# Calculated density of states near the Fermi level, formation energy and density for crystals that contain zirconium

Below are calculated values of the density of states near the Fermi level, formation energy and density for 12 crystals that contain zirconium, obtained with PBE in Quantum ESPRESSO 7.5.

```
crystal	structure	DOS within 0.2 eV of the Fermi level (states/eV per atom)	formation energy (eV/atom)	density (g/cm³)
ScZr2Al	Heusler	0.984	-0.13	5.02
ZrRuN2	P-3m1	0.703	-0.36	8.18
Zr3C	P6_322	0.970	-0.42	6.22
ZrNiSi2	P4/mmm	0.474	-0.47	5.86
Zr2NbGe6	C222	0.316	-0.48	7.44
ZrRh3B2	P6/mmm	0.399	-0.63	9.15
ZrBrCl	P4/nmm	1.577	-0.87	4.94
Zr3WN4	P-6m2	0.416	-1.24	9.20
Zr3MoN4	P-6m2	0.580	-1.26	7.65
Zr2CrN3	I4/mmm	0.319	-1.29	6.73
ZrHfNbN3	Imm2	0.331	-1.51	9.68
ZrNbF6	Fm-3m	1.094	-2.98	3.39
```

There is a general tendency for the density of states near the Fermi level to be lower where the density is higher. A counterexample is Zr3WN4, whose density (9.20 g/cm³) is higher than that of Zr2NbGe6 (7.44 g/cm³) but whose density of states near the Fermi level (0.416 states/eV per atom) is higher than the value for Zr2NbGe6 (0.316 states/eV per atom).